Calculated values (LAK, VASP) of the density of states near the Fermi level, net spin moment per atom and degree of spin polarisation near the Fermi level are tabulated for 7 crystals that contain iron. The crystal structures had been relaxed beforehand with LDA. The mean atomic mass requires no calculation beyond the formula.

| crystal | structure | DOS within 0.2 eV of the Fermi level (states/eV per atom) | mean atomic mass (u) | net moment per atom (μB) | degree of spin polarisation (%) |
|---|---|---|---|---|---|
| Mn2FePt3 | Cmmm | 0.488 | 125.2 | 2.0 | 34 |
| FeCoNi2 | C2/m | 0.715 | 58.0 | 1.5 | 66 |
| AlFeBi2O6 | I4/m | 0.464 | 59.7 | 0.1 | 100 |
| Mn2FeNi3 | Cmmm | 0.637 | 57.0 | 1.9 | 48 |
| Fe2CoNi | P4/mmm | 0.885 | 57.3 | 2.1 | 71 |
| Sr2HfFeO6 | Fm-3m | 0.364 | 50.6 | 0.2 | 100 |
| Ba2TaFeO6 | P4/mmm | 0.089 | 60.7 | 0.5 | 43 |

A larger net spin moment per atom tends to go with a higher density of states near the Fermi level, though not in every case. Against the tendency, the density of states near the Fermi level of Mn2FePt3 is lower than that of FeCoNi2 (0.488 states/eV per atom against 0.715 states/eV per atom), although Mn2FePt3 has the larger net spin moment per atom (2.0 μB against 1.5 μB). Averaged over the 3 crystals that contain oxygen, the net spin moment per atom is 0.3 μB. Over the remaining crystals it is 1.9 μB.